Computed Poisson's ratio, Young's modulus and maximum zone-centre phonon frequency without LO shift of crystals that contain molybdenum

Calculations with LAMMPS 22 Jul 2025 at the EAM level supply the Poisson's ratio, Young's modulus and maximum zone-centre phonon frequency without LO shift of the 10 crystals that contain molybdenum assembled in the table.

| crystal | structure | Poisson's ratio | Young's modulus (GPa) | max. phonon at Γ, no LO shift (cm⁻¹) |
|---|---|---|---|---|
| FeMo7 | Im-3m | 0.287 | 298.95 | 300 |
| W4Mo3 | Fmm2 | 0.290 | 369.36 | 269 |
| TaW5Mo2 | Pm | 0.294 | 350.18 | 256 |
| TaW2Mo2 | Cm | 0.300 | 315.20 | 243 |
| TiMo7 | Cmmm | 0.301 | 279.35 | 291 |
| TaMo2 | P4/mmm | 0.314 | 261.96 | 219 |
| Ta2WMo3 | Amm2 | 0.315 | 277.75 | 245 |
| Ta3WMo2 | Amm2 | 0.321 | 251.68 | 228 |
| AgMo | CsCl type | 0.339 | 210.72 | 194 |
| Ag4Mo | I4/m | 0.357 | 89.05 | 170 |

In most of these crystals a higher Poisson's ratio is matched by a lower maximum zone-centre phonon frequency without LO shift, although this holds as a tendency rather than a rule. One departure from the trend concerns TiMo7 and TaW5Mo2. Although the Poisson's ratio of TiMo7 is higher, at 0.301 compared with 0.294, its maximum zone-centre phonon frequency without LO shift is higher, 291 cm⁻¹ against 256 cm⁻¹.